Distance to the site's neighbours and change in volume per atom of point defects in crystals that contain tantalum

For 11 point defects in crystals that contain tantalum, the distance to the site's neighbours and change in volume per atom were calculated with PET-OMAD-S using UPET 0.3.1, and the results are collected in the table below.

| crystal | crystal structure | defect | mean distance to neighbours (Å) | change in volume (%) |
|---|---|---|---|---|
| TaSiC2 | P3m1 | 12.5% P | 2.295 | 4.90 |
| TaNbB2 | Amm2 | 12.5% Cl | 2.339 | 4.22 |
| Ta3Nb2C5 | R-3m | 20% B | 2.273 | 1.67 |
| LiScTaS4 | P2/m | 6.25% Cl | 2.726 | 1.05 |
| TiTa2NbC4 | P2/m | 12.5% B | 2.231 | 1.04 |
| TiTaCo6 | P4/mmm | Hf-doped, cell of 32 atoms | 2.564 | 0.70 |
| HfTa2C3 | I4/mmm | 11.1% Zr | 2.268 | 0.13 |
| TaVC | P3m1 | O-doped, cell of 27 atoms | 2.119 | −0.28 |
| Ta2O5 | Cmmm | W-doped, cell of 28 atoms | 1.937 | −0.62 |
| Zr2TaNbN4 | Pmm2 | 25% Sc | 2.249 | −0.95 |
| TaNbC | P3m1 | 11.1% V | 2.088 | −1.19 |

TaSiC2 with 12.5% P has the largest change in volume per atom in the table, at 4.90 %, whereas the smallest change in volume per atom belongs to TaNbC with 11.1% V, at −1.19 %. The change in volume per atom and the distance to the site's neighbours broadly move together. A crystal with a larger change in volume per atom will usually have a larger distance to the site's neighbours, though not always. The trend does not hold everywhere. Compare TaSiC2 with 12.5% P and LiScTaS4 with 6.25% Cl, with a change in volume per atom of 4.90 % and 1.05 % respectively. Although TaSiC2 with 12.5% P has the larger change in volume per atom, its distance to the site's neighbours of 2.295 Å is smaller than the 2.726 Å found for LiScTaS4 with 6.25% Cl.